# Crystals of space group P31m: shear modulus and elastic constant C12

This table gives shear modulus and elastic constant C12 for 9 crystals of space group P31m. None of these values are measured. They come from SevenNet-l3i5 calculations carried out in SevenNet.

| crystal | shear modulus (GPa) | C12 (GPa) |
|---|---|---|
| Al5GaN6 | 111 | 132 |
| PtPb2 | 8 | 25 |
| Zn3Si2GeP6 | 25 | 46 |
| Ga6Sb3As2P | 24 | 33 |
| Sc5AlN6 | 58 | 145 |
| Rb3As5O9 | 6 | 12 |
| Ga5InAs6 | 28 | 37 |
| In6Sb3As2P | 17 | 33 |
| Si5SnC6 | 119 | 144 |

The elastic constant C12 and the shear modulus tend to go together in this table: a higher elastic constant C12 usually comes with a higher shear modulus. The trend does not hold for Zn3Si2GeP6 and Ga5InAs6. The elastic constant C12 is 46 GPa for Zn3Si2GeP6 and 37 GPa for Ga5InAs6, while the shear modulus is 25 GPa and 28 GPa respectively, so the shear modulus of Zn3Si2GeP6 is lower. Averaged over the 4 crystals that contain arsenic, the shear modulus is 19 GPa. For the remaining crystals the mean is 64 GPa. Looking at the shear modulus column, the largest value is 119 GPa for Si5SnC6 and the smallest is 6 GPa for Rb3As5O9.